# A data brief on crystals that contain bismuth: volume per atom, band gap and density

Listed here are 10 crystals that contain bismuth together with their volume per atom, band gap and density. The values come from vdW-DF-cx calculations run in SIESTA. The mean atomic mass in the table follows from the chemical formula alone.

| crystal | volume per atom (Å³) | mean atomic mass (u) | band gap (eV) | density (g/cm³) |
|---|---|---|---|---|
| Bi2BrClO2 (Imma) | 19.525 | 94.22 | 2.2 | 8.0 |
| TaBiO4 (Cmmm) | 14.390 | 75.65 | 1.9 | 8.7 |
| NbBiO4 (Cmmm) | 14.365 | 60.98 | 1.5 | 7.0 |
| YBi2SbS6 (Cm) | 25.336 | 82.10 | 1.0 | 5.4 |
| Ca4Bi2O (I4/mmm) | 26.019 | 84.90 | 0.9 | 5.4 |
| GeBi2Sb2I2 (R-3m) | 33.408 | 141.13 | 0.2 | 7.0 |
| GeBiSbSe4 (I-4m2) | 27.238 | 102.75 | 0.0 | 6.3 |
| Bi2S (P-3m1) | 29.196 | 150.01 | 0.0 | 8.5 |
| BiSbSe3 (R3m) | 26.678 | 113.53 | 0.0 | 7.1 |
| BiSbTe (P3m1) | 33.527 | 152.78 | 0.0 | 7.6 |

In most cases, a crystal whose band gap is larger has a smaller volume per atom. One exception is GeBi2Sb2I2. Its band gap of 0.2 eV is larger than the 0.0 eV of BiSbSe3, but its volume per atom, 33.408 Å³, is larger than that of BiSbSe3, 26.678 Å³. Taking only the 4 crystals that contain oxygen, the band gap averages 1.6 eV. The remaining crystals average 0.2 eV.